Results for crystals of the CsCl type: Grüneisen parameter, linear thermal expansion coefficient at 300 K and volume per atom

We report the Grüneisen parameter, linear thermal expansion coefficient at 300 K and volume per atom of 9 crystals of the CsCl type. All values were computed with LDA in VASP 6.6.1.

\begin{tabular}{lrrr}
\hline
crystal & Grüneisen parameter at 300 K & linear thermal expansion at 300 K (×10⁻⁶/K) & volume per atom (Å³) \\
\hline
AlCo & 1.7 & 8.8 & 11.0 \\
VCr & 1.6 & 6.8 & 11.6 \\
AlRh & 2.0 & 8.3 & 12.9 \\
MgRh & 1.8 & 11.3 & 14.2 \\
MgPd & 1.9 & 14.0 & 15.0 \\
YAg & 1.6 & 12.4 & 22.2 \\
CaHg & 1.7 & 18.8 & 24.6 \\
YTl & 1.9 & 15.3 & 25.2 \\
SrHg & 1.7 & 20.8 & 28.8 \\
\hline
\end{tabular}

Among these crystals, the volume per atom is largest for SrHg (28.8 Å³). It is smallest for AlCo (11.0 Å³). Crystals with a larger volume per atom tend to have a larger linear thermal expansion coefficient at 300 K. The trend is not strict. The trend does not hold for VCr and AlCo. VCr has a volume per atom of 11.6 Å³, which is larger than the 11.0 Å³ of AlCo. Its linear thermal expansion coefficient at 300 K of 6.8 ×10⁻⁶/K is still smaller than the 8.8 ×10⁻⁶/K of AlCo.